The values of maximum atomic spin moment and substitution energy shown here for 7 arsenic-doped crystals that contain sulfur were obtained from calculations with r2SCAN, run in the unnamed plane-wave code.

```
crystal,crystal structure,defect,max. spin moment of an atom (μB),substitution energy (eV)
ZnS,P6_3mc,"As-doped, cell of 32 atoms",0.377,4.3
ScIn3S6,R3,"As-doped, cell of 30 atoms",0.441,2.4
Ga2TeS2,I4_1md,"As-doped, cell of 30 atoms",0.452,1.3
ZnGa2S4,P-42m,"As-doped, cell of 28 atoms",0.408,2.0
Ga2Ag2Te3S,C2,"As-doped, cell of 32 atoms",0.271,1.0
BaAl2Se2S2,Cccm,"As-doped, cell of 28 atoms",0.395,3.0
GeSnSeS3,P1,"As-doped, cell of 36 atoms",0.345,1.4
```

No clear connection between substitution energy and maximum atomic spin moment can be seen among these crystals. Of all the entries, As-doped Ga2TeS2 reaches the largest maximum atomic spin moment and As-doped Ga2Ag2Te3S the smallest, with 0.452 μB and 0.271 μB respectively.

The defect energies are given for neutral defects, with atoms exchanged with the pure elements.